Lattice parameters a for a set of crystals with the cubic perovskite structure

The following table gives calculated values for 10 crystals with the cubic perovskite structure: the lattice parameters a, obtained with r2SCAN in VASP 6.6.1. Of the listed quantities, the mean atomic mass is the one that does not depend on the calculations, since the formula determines it.

```
crystal	mean atomic mass (u)	a (Å)
ZrVOs3	142.6	4.46
ScAgGe3	74.1	4.91
RbCaBr3	73.1	5.68
NiAuB3	57.6	4.11
KTaO3	53.6	4.00
BaTiO3	46.6	4.01
SrNbO3	45.7	4.04
KZnF3	32.3	4.05
LiNbO3	29.6	3.93
MgScF3	25.3	3.97
```

There is a general trend in the table. When the lattice parameter a is larger, the mean atomic mass is in most cases higher as well. An exception can be seen in KZnF3 and KTaO3. With a lattice parameter a of 4.05 Å against 4.00 Å, KZnF3 has the larger lattice parameter a, and still its mean atomic mass is lower: 32.3 u against 53.6 u for KTaO3. The comparison of RbCaBr3 with ZrVOs3 shows the same kind of departure. Although RbCaBr3 has a larger lattice parameter a than ZrVOs3 (5.68 Å versus 4.46 Å), its mean atomic mass is lower, 73.1 u as opposed to 142.6 u.